Volume per atom and elastic constant C33 of crystals of space group R-3m that contain selenium

Using the unnamed code with PBEsol, the volume per atom and elastic constant C33 were calculated for 14 crystals of space group R-3m that contain selenium. The table shows the results.

| crystal | volume per atom (Å³) | C33 (GPa) |
|---|---|---|
| Sn2TeSe | 28.6 | 72.58 |
| Ge8Te4SeS3 | 22.6 | 96.49 |
| LiSbSe2 | 22.4 | 61.48 |
| ZrSn3Se8 | 26.2 | 57.19 |
| Mg8TeSe4S3 | 19.9 | 125.27 |
| SnPb6Se7 | 28.1 | 77.53 |
| ZnSnSe2 | 22.1 | 95.45 |
| Sc2TeSe | 22.0 | 124.24 |
| NaBiSe2 | 26.4 | 50.00 |
| BaHgSe2 | 42.7 | 55.55 |
| InAgSe2 | 21.7 | 99.16 |
| Mg8Te3Se4S | 22.0 | 109.81 |
| Y4Se3 | 24.9 | 112.50 |
| Cd2TeSe | 24.6 | 93.02 |

The elastic constant C33 ranges from 50.00 GPa for NaBiSe2 to 125.27 GPa for Mg8TeSe4S3. A higher elastic constant C33 mostly goes with a smaller volume per atom in this table. Y4Se3 goes against this tendency. Its elastic constant C33 is higher than that of ZnSnSe2 (112.50 GPa against 95.45 GPa), yet its volume per atom, 24.9 Å³, is larger than the 22.1 Å³ of ZnSnSe2. Another case to look at is Sn2TeSe compared with ZrSn3Se8. Although Sn2TeSe has the higher elastic constant C33 of the two, at 72.58 GPa against 57.19 GPa, its volume per atom is larger: 28.6 Å³ for Sn2TeSe, 26.2 Å³ for ZrSn3Se8. A mean elastic constant C33 of 110.52 GPa is found for the 3 crystals that contain sulfur, and one of 81.70 GPa for the others.

Not all of these crystals are necessarily possible to make, and some exist only on paper. Calculations like these cannot settle that question.